Consider 10 point defects in crystals that contain selenium. For each of them, substitution energy, distance to the site's neighbours and change in volume per atom were calculated with MACE-MPA-0+D3(BJ), using MACE, and the results are collected in the table.

```
crystal,crystal structure,defect,substitution energy (eV),mean distance to neighbours (Å),change in volume (%)
W2SeS3,P3m1,"Bi-doped, cell of 24 atoms",5.44,2.67,4.570
GaIn3Se4,P3m1,"P-doped, cell of 32 atoms",1.59,2.50,-0.341
W2Mo2SeS7,P3m1,"P-doped, cell of 48 atoms",1.53,2.41,-0.261
Ga3InSe2S2,P3m1,"Pb-doped, cell of 32 atoms",1.13,2.63,0.020
Sb2As2Te3Se3,R3m,"Bi-doped, cell of 30 atoms",1.11,3.01,-0.677
InSe,R3m,"Be-doped, cell of 28 atoms",0.64,2.33,-1.790
Sb4Se3S3,Pm,"Te-doped, cell of 40 atoms",0.46,2.93,1.037
Cd3SeS2,Imm2,"Br-doped, cell of 30 atoms",0.06,2.86,1.507
Mo2TeSe2S,P3m1,"P-doped, cell of 24 atoms",0.04,2.43,-2.351
Mo4Se5S3,P3m1,"Nb-doped, cell of 36 atoms",-0.47,2.52,0.311
```

Reading down the column, Bi-doped W2SeS3 has the highest substitution energy, 5.44 eV, and Nb-doped Mo4Se5S3 the lowest, -0.47 eV. If the crystals are sorted by substitution energy, the change in volume per atom column does not follow in any clear way. Here the defects carry no charge, and the energies assume atoms are exchanged with the pure elements.